## A survey of crystals that contain antimony: computed bulk modulus, Young's modulus and minimum optical phonon frequency

Calculations with UPET at the PET-OMat-S level supply the bulk modulus, Young's modulus and minimum optical phonon frequency of the 17 crystals that contain antimony assembled in the table.

```
crystal	structure	bulk modulus (GPa)	Young's modulus (GPa)	min. optical phonon at Γ (cm⁻¹)
Li2TaSbO6	R3	141	255.7	151
Si2BiSbO8	I-4m2	138	159.0	94
VCo2MoSb4	P-6m2	124	148.9	78
AlB2Sb2P	I-4m2	85	104.4	72
Ga2Ru3Sb2	C2/m	101	100.4	70
Ga4SbAsP2	Cm	60	96.4	51
Ga4SbAs2P	Cm	57	90.9	52
Ba2SbAsS6	Fm-3m	57	82.2	-148
Al2SbP	R3m	59	80.0	66
Y2AgAuSb4	P-4m2	67	79.5	44
Ga4InSb2As3	Imm2	49	72.7	40
In4SbP3	Cm	50	68.5	39
SrEuMg4Sb4	P2/m	37	62.2	63
Al5In3Sb8	Cm	44	59.7	31
AlSb5P6	Pm	29	47.4	49
GaIn2TlSb4	Pm	37	45.5	25
Mg3Cu3Sb4	P-43m	51	21.6	11
```

- The minimum optical phonon frequency spans the range from -148 cm⁻¹ for Ba2SbAsS6 to 151 cm⁻¹ for Li2TaSbO6.
- On the whole, the minimum optical phonon frequency and the Young's modulus rise together: where the minimum optical phonon frequency is higher, the Young's modulus is usually higher too.
- One departure from the trend concerns AlSb5P6 and Ba2SbAsS6. Although the minimum optical phonon frequency of AlSb5P6 is higher, at 49 cm⁻¹ compared with -148 cm⁻¹, its Young's modulus is lower, 47.4 GPa against 82.2 GPa.
- For the 4 crystals that contain arsenic, the mean minimum optical phonon frequency comes to -1 cm⁻¹, and for the remaining crystals to 61 cm⁻¹.

Following common practice, imaginary phonon frequencies are listed as negative numbers in the table, so any negative entry signals that the structure, as given, is not stable.